## Basal-plane product of resistivity and mean free path, volume per atom and basal-plane Drude plasma energy of crystals of three elements

The 20 crystals of three elements in the table below were treated with PBEsol in Quantum ESPRESSO, and their calculated basal-plane product of resistivity and mean free path, volume per atom and basal-plane Drude plasma energy are listed. Unlike the other columns, the mean atomic mass is obtained from the formula rather than from the calculations.

| crystal | mean atomic mass (u) | basal-plane product of resistivity and mean free path (×10⁻¹⁶ Ω m²) | volume per atom (Å³) | basal-plane Drude plasma energy (eV) |
|---|---|---|---|---|
| HfCu2Si2 (I4/mmm) | 72.4 | 19.1 | 13.8 | 3.7 |
| TiWN2 (P-6m2) | 64.9 | 27.3 | 9.7 | 2.2 |
| TiWC (I-4m2) | 81.2 | 14.5 | 12.6 | 3.3 |
| Al3CoCu (P3m1) | 40.7 | 12.9 | 13.8 | 5.1 |
| TiVAs (P4/nmm) | 57.9 | 17.7 | 15.4 | 3.4 |
| Ru2SiGe (P4/mmm) | 75.7 | 14.1 | 12.9 | 6.2 |
| LaCu2Si2 (I4/mmm) | 64.4 | 16.1 | 16.6 | 4.9 |
| VW2N3 (P-6m2) | 76.8 | 7.5 | 9.5 | 5.9 |
| CuPd2Sb (P3m1) | 99.5 | 10.2 | 16.4 | 5.6 |
| Al3CuIr (P3m1) | 67.3 | 13.9 | 15.2 | 5.6 |
| Al3CoRu2 (P-3m1) | 57.0 | 8.8 | 12.6 | 5.6 |
| TiMoC (P3m1) | 51.9 | 19.6 | 12.3 | 2.3 |
| Al3NiCu (P3m1) | 40.6 | 13.0 | 13.9 | 6.0 |
| SrRh2P2 (I4/mmm) | 71.1 | 13.4 | 17.8 | 4.3 |
| Zr2TiAl (P4/mmm) | 64.3 | 7.8 | 19.3 | 5.0 |
| HfNbC2 (P4/mmm) | 73.9 | 10.4 | 11.6 | 5.9 |
| TaWC (P3m1) | 125.6 | 11.6 | 12.9 | 5.5 |
| NiCuRu (P3m1) | 74.4 | 5.4 | 11.9 | 6.5 |
| InCuPd2 (P3m1) | 97.8 | 9.4 | 15.5 | 5.7 |
| TaNbC (P3m1) | 95.3 | 28.3 | 13.7 | 2.9 |

At 6.5 eV, the basal-plane Drude plasma energy of NiCuRu is the highest in the set. The lowest value, 2.2 eV, belongs to TiWN2. Crystals with a larger basal-plane product of resistivity and mean free path generally have a lower basal-plane Drude plasma energy. Ru2SiGe and Zr2TiAl depart from this pattern: with 14.1 ×10⁻¹⁶ Ω m² against 7.8 ×10⁻¹⁶ Ω m², Ru2SiGe has the larger basal-plane product of resistivity and mean free path, yet its basal-plane Drude plasma energy of 6.2 eV is higher than the 5.0 eV found for Zr2TiAl.